**Table of crystals that contain hydrogen with electronic permittivity, effective electron mass and minimum optical phonon frequency**

Here are 21 crystals that contain hydrogen with their electronic permittivity, effective electron mass and minimum optical phonon frequency. These values come from PBEsol calculations run in VASP 6.6.1.

| crystal | structure | electronic relative permittivity | electron mass (mₑ) | min. optical phonon at Γ (cm⁻¹) |
|---|---|---|---|---|
| NaHS | Pmc2_1 | 2.671 | 0.422 | 20.3 |
| Rb4HCl3 | P4/mmm | 2.498 | 0.501 | 27.6 |
| LiHS | Pmc2_1 | 3.284 | 0.473 | 42.0 |
| LiCuHBr | P3m1 | 7.368 | 0.334 | -131.0 |
| AlHO2 | Pa-3 | 3.442 | 0.365 | 168.8 |
| YHF2 | P4/mmm | 2.380 | 1.809 | 71.7 |
| Mg3BiH3 | Pm-3m | 7.630 | 0.196 | -437.8 |
| InHF2 | P4/mmm | 2.801 | 0.273 | 29.9 |
| NaCuH2S2 | C2 | 3.686 | 0.567 | 76.1 |
| LuYH6O6 | P-6 | 3.480 | 0.506 | -136.3 |
| Na2InH4ClO4 | P4/nmm | 2.611 | 0.456 | 53.6 |
| Mg3AsH3 | Pm-3m | 6.220 | 0.250 | -284.3 |
| AgHF2 | R-3m | 2.477 | 0.552 | 108.2 |
| Li2HClO | Pnma | 2.309 | 0.566 | 66.8 |
| KNaH2O2 | Pm | 2.405 | 0.483 | -274.9 |
| GaHO2 | Pmn2_1 | 3.975 | 0.288 | 150.7 |
| SrH2 | fluorite | 3.825 | 0.473 | 627.3 |
| Mg3SbH3 | Pm-3m | 7.054 | 0.231 | -409.1 |
| LiHF2 | R-3m | 1.941 | 0.736 | 158.9 |
| YScH6O6 | P-6 | 3.672 | 0.579 | -134.9 |
| K2HBrO | P2_1/m | 2.579 | 0.406 | 44.5 |

On the whole, electronic permittivity and effective electron mass move in opposite directions here. Where the electronic permittivity is higher, the effective electron mass is usually smaller. For NaCuH2S2 and K2HBrO, the electronic permittivity is 3.686 and 2.579, and the effective electron mass is 0.567 mₑ and 0.406 mₑ. Here the crystal with the higher electronic permittivity has the larger effective electron mass, against the tendency. Although YHF2 and KNaH2O2 nearly match in electronic permittivity (2.380, 2.405), their effective electron mass values of 1.809 mₑ and 0.483 mₑ are clearly apart. In the phonon table, a negative frequency is how an imaginary frequency is reported. An imaginary mode tells you that the structure is not stable in this form. Not every crystal in this list can necessarily be made. Calculations of this kind cannot show that, and some of the entries exist only on paper.